The change in volume per atom and distance to the site's neighbours of 18 point defects in crystals that contain antimony were calculated with PBEsol. The program was the unnamed code. The results are in the table.

| crystal | crystal structure | defect | change in volume (%) | mean distance to neighbours (Å) |
|---|---|---|---|---|
| In6SbAs2P3 | P31m | O-doped, cell of 36 atoms | -2.033 | 2.3190 |
| Cu2BiSbS4 | Pmn2_1 | Mg-doped, cell of 32 atoms | -0.645 | 2.4952 |
| Mo6SbS8 | R-3 | 12.5% Cl | 2.749 | 2.5191 |
| Ga7Sb4As3 | Cm | 3.57% Ge | 0.556 | 2.5658 |
| ZrHf2Ni4Sb4 | I-42m | Co-doped, cell of 44 atoms | -0.002 | 2.5677 |
| In2Ni6BiSb | Pmm2 | 16.7% Mn | 2.586 | 2.6206 |
| CuSbS2 | Pnma | 12.5% I | 4.893 | 2.6427 |
| Ba2SrPt3Sb3 | R32 | Bi-doped, cell of 36 atoms | 0.418 | 2.7197 |
| Ga3Sb2P | Imm2 | 20% Te | 3.363 | 2.7228 |
| Al2Ga3InSb6 | P31m | Cd-doped, cell of 36 atoms | 0.396 | 2.7581 |
| Ga4In2Sb5As | Pm | Sn-doped, cell of 24 atoms | 1.015 | 2.8052 |
| Sb | R-3m | 1.85% Au | -2.162 | 2.8650 |
| GaIn2Sb3 | Imm2 | Te-doped, cell of 30 atoms | 1.137 | 2.8669 |
| Hf2AgSb3 | P-4m2 | Nb-doped, cell of 24 atoms | -1.044 | 2.9223 |
| GaIn4Sb5 | R3m | 5% Te | 0.869 | 2.9239 |
| GeSb2Te4 | R-3m | Sn-doped, cell of 28 atoms | 0.281 | 3.0624 |
| Ge2BiSb3Te8 | P1 | Pb-doped, cell of 28 atoms | 1.026 | 3.1713 |
| Sb3Te2 | R-3m | I-doped, cell of 65 atoms | 0.733 | 3.3258 |

- The change in volume per atom ranges from -2.162 % for Sb with 1.85% Au to 4.893 % for CuSbS2 with 12.5% I.
- Sort the crystals by change in volume per atom. The distance to the site's neighbours then rises and falls without a clear trend.
- 3 crystals in the table contain sulfur. Their mean change in volume per atom is 2.332 %. The other crystals have a mean change in volume per atom of 0.476 %.